Results for crystals of space group Cm: band gaps

The values in this table come from HSE06 calculations in VASP and cover the band gaps of 13 crystals of space group Cm. The crystal structures come from a prior relaxation with r2SCAN. Unlike the other columns, the mean atomic mass requires no calculation beyond the formula.

| crystal | band gap (eV) | mean atomic mass (u) |
|---|---|---|
| Au4AsP5 | 0.15 | 102 |
| Ga5InSb4As2 | 0.41 | 92 |
| In6SbAs3P2 | 0.49 | 91 |
| In2Se2S | 1.18 | 84 |
| In8AsP7 | 1.26 | 76 |
| Cd6TeSe4S | 1.32 | 96 |
| Ga2Se2S | 1.61 | 66 |
| Mg2ZnHgTe3S | 1.86 | 91 |
| MnCdTe2 | 2.11 | 106 |
| Sc2GaIn3N6 | 2.28 | 49 |
| Al2Se2S | 2.30 | 49 |
| HfAl4Si2GeO14 | 5.87 | 29 |
| Si2GeO6 | 6.29 | 25 |

Of all entries, Si2GeO6 reaches the largest band gap (6.29 eV), while Au4AsP5 shows the smallest (0.15 eV). Where the mean atomic mass is higher, the band gap is mostly smaller.

The tendency does not hold between MnCdTe2 and In2Se2S: the mean atomic mass is 106 u for MnCdTe2 and 84 u for In2Se2S, but the band gap is 2.11 eV for MnCdTe2 and 1.18 eV for In2Se2S, so MnCdTe2 has the larger band gap. Likewise, Cd6TeSe4S reaches a higher mean atomic mass than In6SbAs3P2, 96 u compared with 91 u, while its band gap is larger, with 1.32 eV for Cd6TeSe4S and 0.49 eV for In6SbAs3P2. With only one element exchanged down its group, the band gap drops step by step: Al2Se2S 2.30 eV, Ga2Se2S 1.61 eV, In2Se2S 1.18 eV. For the 4 crystals that contain arsenic, the mean band gap comes to 0.58 eV. The remaining crystals average 2.76 eV.